### Results on elastic constant C11, bulk modulus and maximum zone-centre phonon frequency without LO shift for crystals of space group R3m

So far, 13 crystals of space group R3m have been calculated with PET-OMAD-S in UPET 0.3.1, and their elastic constant C11, bulk modulus and maximum zone-centre phonon frequency without LO shift are listed in the table.

| crystal | C11 (GPa) | bulk modulus (GPa) | max. phonon at Γ, no LO shift (cm⁻¹) |
|---|---|---|---|
| HfTi3WC5 | 477.69 | 258.1 | 711.96 |
| Zr2Hf2Ti3N7 | 429.92 | 249.0 | 573.44 |
| Zr3VC2N2 | 423.60 | 238.1 | 648.25 |
| TaMoN | 413.46 | 291.7 | 661.47 |
| YSc2Al2N5 | 405.83 | 202.4 | 705.87 |
| Mo2Si5C7 | 374.99 | 217.0 | 864.49 |
| TaAlSiC | 278.11 | 165.8 | 628.81 |
| HfTi2Ta2Si5 | 199.83 | 132.4 | 400.04 |
| CdGeN2 | 176.23 | 127.3 | 833.44 |
| CaZnGaPt | 147.66 | 64.4 | 214.88 |
| GaAl3As4 | 122.89 | 66.5 | 371.52 |
| Al7SbAs6 | 113.73 | 63.5 | 375.01 |
| ZnHgTeSe | 67.23 | 47.0 | 175.33 |

Looking across the table, elastic constant C11 and bulk modulus tend to rise together, although the trend is not strict. Against this trend, Zr2Hf2Ti3N7 has a higher elastic constant C11 than TaMoN (429.92 GPa and 413.46 GPa), but its bulk modulus of 249.0 GPa is lower than the 291.7 GPa of TaMoN. At 291.7 GPa, the bulk modulus of TaMoN is the highest in the set, while ZnHgTeSe comes lowest with 47.0 GPa.